Table of band gaps: crystals of space group P4mm that contain oxygen

The table below lists the band gaps of 16 crystals of space group P4mm that contain oxygen, which I calculated with LAK in VASP. The structures were relaxed beforehand with PBEsol, not with the method used here. Unlike the other columns, the mean atomic mass follows directly from the formula.

```
crystal     mean atomic mass (u)  band gap (eV)
FeCoBi2O6                  62.87          0.000
TiBiO3                     60.97          0.000
ZrNbPb2O6                  69.45          0.000
RuBiO3                     71.61          0.000
TaNb2VO10                  41.26          0.616
Sr2TiPbO6                  52.63          1.376
SrTi2SnO6                  39.81          1.668
HfTi2Pb3O9                 69.32          2.171
PbTiO3                     60.61          2.248
Ba3ZrTi2O9                 49.53          2.372
Ba2SrTi3O9                 43.32          2.411
BaSrTi2O6                  41.67          2.446
PbZrO3                     69.28          2.781
NaTi2BiO6                  42.37          3.034
HfSnPb2O6                  80.76          3.085
CaZr2PbO6                  52.57          3.525
```

The band gap is almost equal for NaTi2BiO6 and HfSnPb2O6, 3.034 eV against 3.085 eV, yet the mean atomic mass differs clearly, 42.37 u against 80.76 u. In this set, knowing the band gap of a crystal tells me little about its mean atomic mass. Among the entries, 4 crystals contain bismuth. Their mean band gap is 0.758 eV, while the others average 2.058 eV.